Calculated minimum direct gaps of crystals that contain sulfur

The minimum direct gaps in this table rest on calculations with HSE06@PBE in GPAW and cover 8 crystals that contain sulfur. The crystal structures come from an earlier relaxation with a different method, PBE+D3(BJ). Unlike the other columns, the mean atomic mass follows directly from the formula, not from the calculations.

| crystal | structure | minimum direct gap (eV) | mean atomic mass (u) |
|---|---|---|---|
| Bi2Sb2Te3S3 | C2/m | 0.474 | 114 |
| Hf2SeS3 | P-3m1 | 2.328 | 89 |
| BiSbS3 | Pnma | 1.677 | 85 |
| WMoSe2S2 | P-6m2 | 1.248 | 84 |
| MoSeS | C2/m | 1.804 | 69 |
| Ga6TeSe2S3 | Cm | 1.684 | 67 |
| SnS2 | I-42d | 2.546 | 61 |
| Be3CS | P3m1 | 2.882 | 14 |

The table places Be3CS at the top in minimum direct gap with 2.882 eV and Bi2Sb2Te3S3 at the bottom with 0.474 eV. The table shows a tendency for the minimum direct gap to be smaller when the mean atomic mass is higher. One exception involves Hf2SeS3 and WMoSe2S2. The mean atomic mass of Hf2SeS3 (89 u) exceeds that of WMoSe2S2 (84 u), while its minimum direct gap (2.328 eV) is larger than that of WMoSe2S2 (1.248 eV).